Listed in the table are the density of states near the Fermi level, net spin moment per atom and degree of spin polarisation near the Fermi level of 13 crystals of four elements, computed with PBE using the SIESTA 5.4.2 code. The mean atomic mass was not obtained from the calculations but simply worked out from each formula.

```
crystal     structure  mean atomic mass (u)  DOS within 0.2 eV of the Fermi level (states/eV per atom)  net moment per atom (μB)  degree of spin polarisation (%)
V3Ga2Fe3C2      P-4m2                    48                                                      0.839                     0.502                             33.2
Sr2TiCrO6      P4/mmm                    37                                                      0.314                     0.200                            100.0
Fe2Co4SiPb       R-3m                    73                                                      0.650                     1.217                             29.9
ZrTiCrN3         Imm2                    39                                                      0.345                     0.369                             17.1
Sr2MnCrO6      P4/mmm                    38                                                      0.429                     0.500                             98.5
Ba2ZnOsO6       Fm-3m                    63                                                      0.471                     0.200                             91.3
TaCo5IrMo        Amm2                    95                                                      0.827                     0.206                             11.3
Al3CoCuRu        Amm2                    51                                                      0.439                     0.074                              6.2
MnCoNi5Pt        Pmmm                    75                                                      1.229                     1.060                             51.7
TiTaAl3Co        Amm2                    61                                                      0.734                     0.158                             28.8
TiSiSnC          P3m1                    52                                                      0.777                     0.050                              8.0
MnFeNiPt         P4mm                    91                                                      1.177                     1.967                             71.9
CoNi3PdPt3       Pmm2                   116                                                      1.329                     0.710                             64.0
```

The mean atomic mass follows the density of states near the Fermi level fairly well here. In most pairs of crystals, the one with the higher density of states near the Fermi level also has the higher mean atomic mass. One exception is worth pointing out: V3Ga2Fe3C2 has a higher density of states near the Fermi level than Fe2Co4SiPb (0.839 states/eV per atom against 0.650 states/eV per atom), but its mean atomic mass is lower, 48 u compared with 73 u. The density of states near the Fermi level ranges from 0.314 states/eV per atom for Sr2TiCrO6 up to 1.329 states/eV per atom for CoNi3PdPt3.